# Table of crystals of space group I-42d that contain antimony: volume per atom, lattice parameter c, formation energy and density

The table lists the volume per atom, lattice parameter c, formation energy and density of 9 crystals of space group I-42d that contain antimony. All values were calculated with PET-OMAD-S in UPET.

```
crystal,volume per atom (Å³),c (Å),formation energy (eV/atom),density (g/cm³)
InAlSb2,31.669,12.626,-0.095,5.1
GaInSb2,31.420,12.561,-0.095,5.7
In2SbAs,31.273,12.561,-0.130,5.7
MgGeSb2,31.081,12.149,-0.040,4.5
MgSiSb2,29.805,11.708,-0.023,4.1
GaAlSb2,28.824,12.263,-0.118,4.9
ZnGeSb2,28.099,12.131,0.023,5.6
BSi2Sb,18.152,10.247,0.112,4.3
CuSbN2,13.137,9.455,0.490,6.7
```

The lattice parameter c ranges from 9.455 Å for CuSbN2 to 12.626 Å for InAlSb2. In most cases, a larger lattice parameter c goes with a larger volume per atom. Exceptions may occur. One exception is GaAlSb2 compared with MgGeSb2: GaAlSb2 has the larger lattice parameter c of the two (12.263 Å against 12.149 Å), yet its volume per atom is smaller (28.824 Å³ against 31.081 Å³).